## Calculated volume per atom and density for crystals that contain chromium

For this exercise we calculated the volume per atom and density of 11 crystals that contain chromium with OFR2, using VASP, and collected the results in the table. The column with the mean atomic mass comes straight from the formula, not from the calculations.

```
crystal     structure  mean atomic mass (u)  volume per atom (Å³)  density (g/cm³)
Nb2CrMo3         R-3m                 87.61                  16.0            9.077
NbCrMo           Imma                 80.28                  15.2            8.771
Nb2Cr3Mo         R-3m                 72.96                  14.3            8.444
NbCr2     cubic Laves                 65.63                  13.5            8.093
V2CrFe        Heusler                 52.43                  11.6            7.500
VCrNi8           P4/m                 57.25                  10.5            9.018
Cr2Mo2C3         C2/m                 47.42                  10.5            7.500
Cr2Al2C3         C2/m                 27.71                  10.4            4.429
CrNi4            I4/m                 57.35                  10.4            9.168
Ti2Cr2C3         C2/m                 33.68                  10.4            5.400
Cr2N            P-31m                 39.33                   9.5            6.887
```

In most cases, the crystal with the higher mean atomic mass also has the higher density. A counterexample is found in NbCrMo and CrNi4: 80.28 u against 57.35 u in mean atomic mass, so NbCrMo has the higher mean atomic mass, but 8.771 g/cm³ against 9.168 g/cm³ in density, so its density is lower. The lower density of NbCrMo comes from how much space its atoms occupy. Its volume per atom is 15.2 Å³, compared with 10.4 Å³ for CrNi4, and this outweighs its heavier atoms. Because density is mean atomic mass over volume per atom, nothing more is needed to explain the result. No crystal in the table exceeds CrNi4 in density (9.168 g/cm³), and none falls below Cr2Al2C3 (4.429 g/cm³). Among the crystals that contain carbon, 3 in number, the density averages 5.776 g/cm³. The other crystals average 8.370 g/cm³.